For 8 crystals that contain phosphorus the table gives band gap and Young's modulus, each value calculated at the LDA level with CP2K 2026.2.

| crystal | structure | band gap (eV) | Young's modulus (GPa) |
|---|---|---|---|
| LaP | rock salt | 0.0 | 124 |
| Ga4Sb3P | P-43m | 0.0 | 93 |
| GaIn2AsP2 | I-4m2 | 0.3 | 93 |
| Ga4SbAsP2 | I-4 | 0.7 | 117 |
| BP | R3m | 0.7 | 122 |
| Ga4As3P | P-43m | 0.7 | 120 |
| Al4GaP5 | Imm2 | 1.5 | 128 |
| BPO4 | I-4 | 7.7 | 140 |

The Young's modulus and the band gap go the same way on the whole, in that the higher the one, the larger the other, as a rule rather than without fail. Compare LaP with Ga4SbAsP2. The Young's modulus is higher for LaP (124 GPa against 117 GPa), but the band gap of LaP is smaller (0.0 eV against 0.7 eV).